# Mean nearest-neighbour distance, density of states near the Fermi level and density for a set of crystals that contain niobium

The table below lists the mean nearest-neighbour distance, density of states near the Fermi level and density of 11 crystals that contain niobium, as calculated with rev-vdW-DF2 in VASP 6.6.1. The mean atomic mass is included for reference. It is obtained from the formula, not from the calculations.

```
crystal     structure  mean nearest-neighbour distance (Å)  mean atomic mass (u)  DOS within 0.2 eV of the Fermi level (states/eV per atom)  density (g/cm³)
TaNbTe3Se        P3m1                                 2.74                122.60                                                       1.01            7.912
NbVTe2Se2       P-6m2                                 2.65                 92.83                                                       0.76            6.579
NbTeS           P-6m2                                 2.65                 84.19                                                       1.20            6.217
TiNbSe4         P-6m2                                 2.59                 76.11                                                       0.72            5.915
NbReSe3S         P3m1                                 2.52                 91.35                                                       0.78            7.458
Ti2NbSe4S2       P3m1                                 2.51                 63.18                                                       0.42            5.078
NbWTeS3          P3m1                                 2.50                 83.42                                                       0.48            6.861
NbWSe2S2         P3m1                                 2.49                 83.13                                                       0.48            6.915
NbPF            P-6m2                                 2.42                 47.63                                                       0.43            5.014
NbMoN2         P4/mmm                                 2.19                 54.22                                                       0.65            8.564
NbSiC2         P6_3mc                                 1.96                 36.25                                                       0.45            4.889
```

For most entries, a higher mean atomic mass is accompanied by a higher density of states near the Fermi level. NbVTe2Se2 and NbTeS run against this tendency. Although NbVTe2Se2 has the higher mean atomic mass (92.83 u, compared with 84.19 u for NbTeS), its density of states near the Fermi level of 0.76 states/eV per atom is lower than the 1.20 states/eV per atom of NbTeS.

It cannot be concluded from these calculations that all of the crystals listed can be made, since some exist only on paper.